## Band gap and lattice parameter b of crystals of space group Pm that contain phosphorus from calculation

We calculated the band gap and lattice parameter b of 7 crystals of space group Pm that contain phosphorus with vdW-DF-C09, using SIESTA 5.4.2, and collect the results in the table below.

| crystal | band gap (eV) | b (Å) |
|---|---|---|
| FeMoPbP | 0.00 | 3.171 |
| ScNbP2Cl2 | 0.00 | 3.663 |
| GaIn3SbP3 | 0.00 | 4.211 |
| FeMoBiP | 0.00 | 3.222 |
| ScNbP2I2 | 0.53 | 3.789 |
| ScNbP2Br2 | 0.59 | 3.606 |
| TaNb2PO10 | 1.19 | 3.741 |

The lattice parameter b and the band gap vary largely independently of one another in the present data. The largest lattice parameter b in the table belongs to GaIn3SbP3 (4.211 Å) and the smallest lattice parameter b to FeMoPbP (3.171 Å). These results do not indicate whether each crystal can be prepared, and some of the structures exist only on paper.